Crystals that contain magnesium: band gaps

For 20 crystals that contain magnesium, the table gives the band gaps. These are calculated values, obtained with PBE+D3(BJ) in VASP 6.6.1. Structures were relaxed with PBE first, and the properties were then calculated on those fixed structures with a different method. The mean atomic mass column is derived from the formula and is not a computed property.

| crystal | structure | band gap (eV) | mean atomic mass (u) |
|---|---|---|---|
| MgS | P3m1 | 3.4 | 28.2 |
| MgHgSe2 | R3m | 0.2 | 95.7 |
| Mg3P2 | Ia-3 | 1.6 | 27.0 |
| MgHgS2 | R3m | 0.7 | 72.3 |
| MgZn3O4 | Amm2 | 1.3 | 35.6 |
| Mg2ZnAg | Heusler | 0.0 | 55.5 |
| MgZnO2 | R-3m | 2.4 | 30.4 |
| MgSiO3 | C2/c | 4.5 | 20.1 |
| CaMgSi2O6 | C2/c | 5.0 | 21.7 |
| MgO | rock salt | 4.4 | 20.2 |
| MgZn2O3 | Cm | 1.4 | 33.8 |
| LiMg2Ag | Heusler | 0.0 | 40.9 |
| Li4Mg8GaAg3 | Pm-3m | 0.0 | 38.5 |
| Mg4CdO5 | I4/m | 2.3 | 29.0 |
| MgGaInO4 | R3m | 1.9 | 39.0 |
| Li4Mg8Ga3Ag | Pm-3m | 0.0 | 33.7 |
| MgZn2O3 | P6_3mc | 1.3 | 33.8 |
| Li2Mg4GaAg | P4/mmm | 0.0 | 36.1 |
| LaMg | CsCl type | 0.0 | 81.6 |
| LiMg2Ga | Heusler | 0.0 | 31.3 |

For the 9 entries that contain oxygen, the band gap averages 2.7 eV. For all other entries the average is 0.5 eV. By and large, the band gap and the mean atomic mass move in opposite directions here: where the band gap is larger, the mean atomic mass is usually lower. Compare MgGaInO4 with LiMg2Ga. The band gap is 1.9 eV for MgGaInO4 and 0.0 eV for LiMg2Ga, so MgGaInO4 has the larger band gap. Even so, its mean atomic mass is higher: 39.0 u against 31.3 u.